The table below collects the calculated change in volume per atom and substitution energy of 16 titanium-doped crystals that contain nitrogen, obtained with r2SCAN in the unnamed plane-wave code.

```
crystal,crystal structure,defect,change in volume (%),substitution energy (eV)
WN,WC type,"Ti-doped, cell of 36 atoms",-0.442,-4.55
TaW7N8,Pm,"Ti-doped, cell of 32 atoms",-0.508,-4.43
NbMoN2,P-6m2,"Ti-doped, cell of 36 atoms",-0.456,-4.42
MoN,WC type,"Ti-doped, cell of 36 atoms",-0.388,-3.59
YScInN3,Imm2,"Ti-doped, cell of 54 atoms",-0.921,-3.09
WMoN2,Pmc2_1,"Ti-doped, cell of 32 atoms",-0.367,-2.50
NbCrN,P4/nmm,"Ti-doped, cell of 24 atoms",1.392,-0.76
TaN,WC type,"Ti-doped, cell of 36 atoms",-0.468,-0.57
TaNbN2,Cmc2_1,"Ti-doped, cell of 32 atoms",-0.576,-0.47
Ta2Nb3N5,P-6m2,"Ti-doped, cell of 40 atoms",-0.498,-0.46
ScAlN2,P-3m1,"Ti-doped, cell of 48 atoms",-0.943,0.22
ZrHf2CN2,P3m1,"Ti-doped, cell of 24 atoms",-1.233,0.28
Zr5HfN6,P-1,"Ti-doped, cell of 24 atoms",-1.531,0.38
Hf2CN,C2/m,"Ti-doped, cell of 32 atoms",-0.940,0.39
Sc3AlN4,R-3m,"Ti-doped, cell of 32 atoms",-1.357,0.46
YZrN2,R-3m,"Ti-doped, cell of 28 atoms",-1.333,0.74
```

Between Ti-doped WN and Ti-doped YZrN2 lies the full spread in substitution energy, from -4.55 eV to 0.74 eV. As a rule, the change in volume per atom tends to be smaller where the substitution energy is higher. One exception is Ti-doped NbCrN: its substitution energy is higher than that of Ti-doped TaW7N8 (-0.76 eV against -4.43 eV), yet its change in volume per atom, 1.392 %, is larger than that of Ti-doped TaW7N8, -0.508 %. Another counterexample involves Ti-doped WMoN2 and Ti-doped NbMoN2. The substitution energy of Ti-doped WMoN2 is higher, at -2.50 eV against -4.42 eV for Ti-doped NbMoN2, whereas its change in volume per atom, -0.367 %, is larger than that of Ti-doped NbMoN2, -0.456 %. Among the 3 crystals that contain tungsten, the mean substitution energy is -3.83 eV, compared with -0.84 eV for the remaining ones.

Here the defects carry no charge, and their energies assume exchange of atoms with the pure elements.